## Films with (100) faces: calculated mean nearest-neighbour distance, band gap and electron affinity

For 6 films with (100) faces, the mean nearest-neighbour distance, band gap and electron affinity were calculated with LDA using VASP 6.6.1, and the results are collected in the table below.

```
crystal         crystal structure    film  mean nearest-neighbour distance (Å)  band gap (eV)  electron affinity (eV)
TiO2(100)                    Pbcn   4.5 Å                                 1.78          3.028                   5.127
Ga2O3(100)                   C2/m  11.8 Å                                 1.85          2.363                   4.941
Mg2ZnO3(100)               P2_1/m   5.1 Å                                 1.87          0.974                   5.735
ZrTiO4(100)                 I-4m2   3.9 Å                                 1.89          3.613                   3.854
Sr2TiSnO6(100)               I4/m   8.3 Å                                 2.02          2.432                   4.101
LaLuO3(100)                  Pnma  11.8 Å                                 2.17          3.215                   2.416
```

- The band gap ranges from 0.974 eV for Mg2ZnO3(100) to 3.613 eV for ZrTiO4(100).
- The band gap and the electron affinity broadly move in opposite directions: crystals with a larger band gap mostly show a smaller electron affinity.
- The tendency does not hold for TiO2(100) and Ga2O3(100). The band gap is 3.028 eV for TiO2(100) and 2.363 eV for Ga2O3(100), while the electron affinity is 5.127 eV and 4.941 eV respectively, so the electron affinity of TiO2(100) is larger.
- For the 3 entries that contain titanium, the mean band gap comes to 3.024 eV. For all other entries it is 2.184 eV.